This data set lists the density of states near the Fermi level and surface energy of 10 films with (100) faces, all calculated with PBE in the unnamed plane-wave code.

\begin{tabular}{lrrrr}
\hline
crystal & crystal structure & film & DOS within 0.2 eV of the Fermi level (states/eV per atom) & surface energy (J/m²) \\
\hline
YTaGa6(100) & I4mm & 6.0 Å & 0.719 & 1.115 \\
Hf5C2N3(100) & R-3m & 11.2 Å & 0.316 & 3.304 \\
Ca3Al2GaSb(100) & Imm2 & 4.3 Å & 0.714 & 0.707 \\
VRuN(100) & I-4m2 & 8.1 Å & 0.734 & 1.453 \\
NiRu5(100) & Pmn2\_1 & 4.1 Å & 1.619 & 2.916 \\
W3Si4Ge2(100) & C2/m & 12.0 Å & 0.661 & 2.072 \\
Fe3C(100) & Pnma & 10.0 Å & 0.856 & 2.984 \\
YScPb(100) & I4/mmm & 4.5 Å & 1.722 & 1.072 \\
NbMo5(100) & P2/m & 11.0 Å & 0.873 & 3.069 \\
ZrTaIr2Si2(100) & Pmn2\_1 & 5.8 Å & 0.877 & 2.600 \\
\hline
\end{tabular}

The density of states near the Fermi level does not follow the surface energy in any clear way here. YScPb(100) has the highest density of states near the Fermi level in this set, 1.722 states/eV per atom, while Hf5C2N3(100) has the lowest, 0.316 states/eV per atom.